# Silicon interstitials: maximum gap near the Fermi level, defect formation energy and maximum shift of a host atom

Calculations with PBE in VASP gave the maximum gap near the Fermi level, defect formation energy and maximum shift of a host atom of 12 silicon interstitials, which are collected in the table.

```
crystal    crystal structure                                                                       defect  max. gap near the Fermi level (eV)  defect formation energy (eV)  max. shift of a host atom (Å)
SiS2                   I-42d                                            Si interstitial, cell of 31 atoms                               1.390                         3.084                           1.00
SiGeN2O                   Cm                                            Si interstitial, cell of 31 atoms                               1.308                         3.343                           1.89
Zr2SiGeO8                I-4                                            Si interstitial, cell of 25 atoms                               1.259                         4.595                           1.51
Si                   diamond                                            Si interstitial, cell of 33 atoms                               0.537                         3.753                           0.11
HfPtSi          half-Heusler                                            Si interstitial, cell of 25 atoms                               0.216                         3.306                           0.29
Si3Ge3N8                  R3                                            Si interstitial, cell of 29 atoms                               1.663                         6.654                           0.66
SiGe5N8                  I-4                                            Si interstitial, cell of 29 atoms                               1.058                         5.719                           1.14
SiGe                      Cm                                            Si interstitial, cell of 37 atoms                               0.256                         3.480                           0.18
Si5GeN8                   Pm                                            Si interstitial, cell of 29 atoms                               1.621                         5.377                           1.09
SiC                   P6_3mc  Si interstitial, +1.2% biaxial strain in the (0001) plane, cell of 33 atoms                               0.313                         9.151                           0.19
ZnSiN2                  P3m1                                            Si interstitial, cell of 37 atoms                               0.549                         3.469                           1.35
Ga2SiO5                 Pnma                                            Si interstitial, cell of 33 atoms                               0.919                         4.196                           0.91
```

Among these crystals the defect formation energy is highest for the Si interstitial in SiC (9.151 eV) and lowest for the Si interstitial in SiS2 (3.084 eV). Within this set, the maximum gap near the Fermi level gives no clear indication of the defect formation energy.